### Computed gap between filled and empty levels and maximum atomic spin moment for point defects in crystals that contain phosphorus

The table below lists the gap between filled and empty levels and maximum atomic spin moment of 7 point defects in crystals that contain phosphorus, all calculated with PBE0 in VASP. The structures used here had been relaxed beforehand with a different method, PBE.

| crystal | crystal structure | defect | gap between filled and empty levels (eV) | max. spin moment of an atom (μB) |
|---|---|---|---|---|
| Al5As3P2 | R3m | Al vacancy (site 3 of 5), cell of 69 atoms | 1.36 | 0.29 |
| GaP | wurtzite | Pb-doped, cell of 36 atoms | 0.96 | 0.09 |
| AlGa2In3As3P3 | P31m | In-on-P antisite, cell of 36 atoms | 0.87 | 0.25 |
| Ga2AsP | P3m1 | Sn-doped, cell of 36 atoms | 0.65 | 0.11 |
| In2SbP | P3m1 | In vacancy (next to 3 P and 1 Sb), cell of 35 atoms | 0.58 | 0.06 |
| BaCd2P2 | P-3m1 | P vacancy, cell of 29 atoms | 0.07 | 0.05 |
| Al7InAs2P6 | C2 | middle pair of Ge dopants, cell of 32 atoms | 0.00 | 0.00 |

In most cases, the crystals with a larger gap between filled and empty levels also show a larger maximum atomic spin moment. Exceptions exist. For Pb-doped GaP, the gap between filled and empty levels is 0.96 eV and the maximum atomic spin moment 0.09 μB, for the In-on-P antisite in AlGa2In3As3P3 they are 0.87 eV and 0.25 μB, so the gap between filled and empty levels of Pb-doped GaP is larger while its maximum atomic spin moment is smaller. The largest gap between filled and empty levels in the table belongs to the Al vacancy in Al5As3P2 (1.36 eV). The smallest gap between filled and empty levels belongs to Al7InAs2P6 (middle pair of Ge dopants) (0.00 eV).